The table lists the transverse speed of sound, density, Poisson's ratio and shear modulus of 15 crystals that contain gallium. All values were calculated with SevenNet-l3i5 in SevenNet. These calculations do not show whether every crystal here can be made. Some of them exist only on paper.

| crystal | structure | transverse speed of sound (km/s) | density (g/cm³) | Poisson's ratio | shear modulus (GPa) |
|---|---|---|---|---|---|
| MgGaIn2 | I-4m2 | 0.599 | 5.722 | 0.474 | 2 |
| Zn3GaNi3Sb | Amm2 | 1.667 | 8.301 | 0.412 | 23 |
| Sc2GaInO6 | P-3m1 | 2.946 | 4.870 | 0.374 | 42 |
| ScGaN2 | P3m1 | 3.345 | 4.483 | 0.350 | 50 |
| GaIn3Sb2As2 | R3m | 1.768 | 5.321 | 0.318 | 17 |
| ScAlGaN3 | Cm | 4.073 | 4.130 | 0.315 | 69 |
| ScGaSi2O7 | C2 | 4.216 | 3.822 | 0.311 | 68 |
| AlGa2InSb2As2 | Cm | 2.074 | 4.965 | 0.304 | 21 |
| Al3Ga3SbAs5 | P3m1 | 2.520 | 4.383 | 0.295 | 28 |
| Al5GaPN5 | Cm | 4.656 | 3.514 | 0.294 | 76 |
| Sc3Al4GaO12 | R3 | 4.798 | 4.231 | 0.283 | 97 |
| AlGa4SbAs2P2 | Cm | 2.699 | 4.509 | 0.280 | 33 |
| Al2Ga3InN6 | P31m | 4.083 | 5.356 | 0.274 | 89 |
| Na3Sc3Ga2N6 | P-6 | 3.432 | 3.671 | 0.271 | 43 |
| Na2AlGaO4 | C2/m | 4.283 | 4.193 | 0.253 | 77 |

Sorted by density, the table starts with Al5GaPN5 at 3.514 g/cm³. It ends with Zn3GaNi3Sb at 8.301 g/cm³. Crystals with a higher transverse speed of sound mostly have a lower density. An exception appears with Al2Ga3InN6 and Al3Ga3SbAs5. With 4.083 km/s, Al2Ga3InN6 has the higher transverse speed of sound, while Al3Ga3SbAs5 has 2.520 km/s. The density of Al2Ga3InN6, 5.356 g/cm³, is higher than the 4.383 g/cm³ of Al3Ga3SbAs5.